For 8 crystals of three elements, effective electron mass and mean nearest-neighbour distance were calculated with r2SCAN, using VASP. The results are tabulated below.

```
crystal,structure,electron mass (mₑ),mean nearest-neighbour distance (Å)
Ti2SnO6,C222,1.40,1.82
GaAlAs2,P-4m2,0.16,2.46
HfGe3O8,C2/m,0.31,1.91
Ag4BrCl3,P-43m,0.30,2.61
ZnCdTe2,Cm,0.10,2.70
ZrSnO4,I4_1md,0.37,2.07
Cd6TeS5,Cm,0.14,2.57
Si3Sn3N8,P-6,0.30,1.82
```

Crystals with a larger effective electron mass mostly have a smaller mean nearest-neighbour distance. ZrSnO4 and Si3Sn3N8 break the pattern. Effective electron mass: 0.37 mₑ for ZrSnO4, 0.30 mₑ for Si3Sn3N8. Mean nearest-neighbour distance: 2.07 Å for ZrSnO4, 1.82 Å for Si3Sn3N8, so the mean nearest-neighbour distance of ZrSnO4 is larger.